Using SIESTA at the PBE level, we calculated the formation energies of 9 crystals of space group P3m1. The values are listed below. No calculation was needed for the mean atomic mass, which is obtained from the formula. Some of the crystals considered here are hypothetical, and calculations of this sort do not reveal which of them could be made.

| crystal | mean atomic mass (u) | formation energy (eV/atom) |
|---|---|---|
| Mg2TlHgPt2Si2 | 112.49 | −0.379 |
| BaBeS2 | 52.62 | −1.000 |
| Mg2Cd2HgSe5 | 86.89 | −0.815 |
| ZnCdHgS3 | 79.09 | −0.586 |
| SnGeSiC | 57.86 | 0.419 |
| K2CuBr2Cl | 56.17 | −1.457 |
| ZrNbN2 | 53.04 | −1.569 |
| ScAl3N4 | 22.74 | −1.581 |
| Zn2Cd3HgSe6 | 95.20 | −0.561 |

As the mean atomic mass becomes higher, the formation energy mostly becomes higher too, with some exceptions. Mg2Cd2HgSe5 and SnGeSiC go against this tendency. The mean atomic mass is higher for Mg2Cd2HgSe5 (86.89 u) than for SnGeSiC (57.86 u), whereas the formation energy of Mg2Cd2HgSe5, −0.815 eV/atom, is lower than that of SnGeSiC, 0.419 eV/atom. The formation energy ranges from −1.581 eV/atom for ScAl3N4 to 0.419 eV/atom for SnGeSiC.